Calculation of minimum direct gaps for crystals of three elements

Calculations were carried out with VASP at the MS2 level for 10 crystals of three elements. The minimum direct gaps obtained are listed below. The calculations were based on structures relaxed in advance with PBE. Unlike the other quantities, the mean atomic mass follows from the composition alone and was not obtained from the calculations.

\begin{tabular}{lrrr}
\hline
crystal & structure & minimum direct gap (eV) & mean atomic mass (u) \\
\hline
Si2N2O & Cmc2\_1 & 5.28 & 20.04 \\
TaSbO5 & I4mm & 2.15 & 54.67 \\
Ga4AsP3 & Cm & 1.42 & 55.84 \\
LuYO3 & P6\_3/mmc & 3.54 & 62.37 \\
AgAuF4 & I4/mcm & 1.34 & 63.47 \\
Ba4CaO5 & I4/mmm & 2.36 & 66.94 \\
Cu2IF & Pmc2\_1 & 1.32 & 68.25 \\
Cd2SeS & P3m1 & 1.04 & 83.96 \\
CsFeTe2 & C2/c & 0.89 & 110.99 \\
K3Au3Sb2 & R-3m & 1.18 & 118.97 \\
\hline
\end{tabular}

- The extremes of the minimum direct gap are given by Si2N2O with 5.28 eV at the upper end and by CsFeTe2 with 0.89 eV at the lower end.
- The mean atomic mass and the minimum direct gap are found to change in opposite directions in most cases.
- Not every pair fits. For LuYO3 the mean atomic mass is 62.37 u and the minimum direct gap is 3.54 eV. For TaSbO5 they are 54.67 u and 2.15 eV. The minimum direct gap of LuYO3 is larger, although its mean atomic mass is higher.
- Although LuYO3 and AgAuF4 have almost equal mean atomic masses (62.37 u and 63.47 u), a clear difference in the minimum direct gap is found, with 3.54 eV against 1.34 eV.
- When the crystals are divided according to whether they contain oxygen, mean minimum direct gaps of 3.33 eV (for the 4 that do) and 1.20 eV (for the others) are found.